For 6 crystals of space group P1 that contain phosphorus, the volume per atom, lattice parameter c and lattice parameter b were calculated with LDA using VASP 6.6.1, and the results are collected in the table below.

```
crystal          volume per atom (Å³)   c (Å)  b (Å)
Cs2Zn2B2AsP3O16                  13.9   7.917  7.776
ScAl6Ga3In2P12                   21.1  10.066  7.815
Al2In10Sb10AsP                   31.5   9.989  9.988
Cs2Zn2B2As3PO16                  14.4   8.005  7.891
CsZnBAsPO8                       14.1   7.968  7.772
Ga4B2Sb3P3                       19.7   6.686  6.605
```

The lattice parameter c and the lattice parameter b broadly move together: crystals with a larger lattice parameter c mostly show a larger lattice parameter b. Compare ScAl6Ga3In2P12 with Al2In10Sb10AsP: the former has the larger lattice parameter c, at 10.066 Å against 9.989 Å, but its lattice parameter b of 7.815 Å is smaller than the 9.988 Å of Al2In10Sb10AsP. For ScAl6Ga3In2P12, the lattice parameter c is 10.066 Å and the lattice parameter b 7.815 Å. For Al2In10Sb10AsP, the figures are 9.989 Å and 9.988 Å, so a similar lattice parameter c comes with a clearly different lattice parameter b.